# Results for films that contain oxygen: ionisation energy and band gap

This table covers 7 films that contain oxygen. The ionisation energy and band gap shown for each were computed with HSE06, and the runs were done in the unnamed code. Before these calculations, all structures had been relaxed with PBE.

```
crystal,crystal structure,film,ionisation energy (eV),band gap (eV)
RbBiO2(001),C2/c,10.1 Å,5.02,3.2
CuScO2(11-20),P6_3/mmc,6.5 Å,5.09,3.5
ZnAlInO4(11-20),R3m,4.9 Å,6.59,2.7
Zr3HfO8(001),Immm,10.4 Å,7.97,4.2
Mg2TiSiO6(0001),–,"9 Å, Si at the surface",8.35,5.1
NbAlO4(100),C2/m,11.7 Å,8.76,4.9
CO2(001),P4_12_12,9.9 Å,10.57,7.7
```

Crystals with a higher ionisation energy mostly have a larger band gap as well, though the trend is not strict. The trend does not hold for ZnAlInO4(11-20) and RbBiO2(001). With 6.59 eV against 5.02 eV, ZnAlInO4(11-20) has the higher ionisation energy, and still its band gap, at 2.7 eV, is smaller than that of RbBiO2(001), at 3.2 eV. In this table, CO2(001) has the largest band gap, at 7.7 eV, and ZnAlInO4(11-20) the smallest, at 2.7 eV.